Worked example: band gap and ionisation energy of films that contain boron

Using VASP 6.6.1 at the LAK level, we computed the band gap and ionisation energy of 10 films that contain boron. The table collects these results. The crystal structures had been relaxed with PBEsol before these calculations.

```
crystal	crystal structure	film	band gap (eV)	ionisation energy (eV)
B3AsP2(110)	–	10 Å, As at the surface	0.954	5.49
B3BiSbAs(11-20)	P3m1	7.3 Å	0.508	4.75
BP(110)	zinc blende	6.4 Å	1.086	6.09
LiBeBO3(010)	P-1	11.9 Å	5.208	6.46
B2PN(11-20)	R3m	8.7 Å	0.702	5.01
BAs(110)	zinc blende	16.9 Å	0.719	5.33
AlB2N3(110)	–	8 Å, Al at the surface	0.330	2.85
BN(110)	–	8 Å, B at the surface	3.316	6.85
AlB3PN3(010)	Cm	7.0 Å	1.291	5.21
AlBN2(11-20)	P3m1	8.6 Å	3.054	5.32
```

- Of the crystals in the table, LiBeBO3(010) has the largest band gap, 5.208 eV, and AlB2N3(110) has the smallest, 0.330 eV.
- In most cases, the crystal with the higher ionisation energy also has the larger band gap.
- The tendency does not hold for B3AsP2(110) and AlB3PN3(010). The ionisation energy of B3AsP2(110) is higher, 5.49 eV against 5.21 eV, but its band gap, 0.954 eV, is smaller than that of AlB3PN3(010), 1.291 eV.
- Compare also BP(110) with AlBN2(11-20). With 6.09 eV against 5.32 eV, BP(110) has the higher ionisation energy, while its band gap is smaller: 1.086 eV for BP(110) and 3.054 eV for AlBN2(11-20).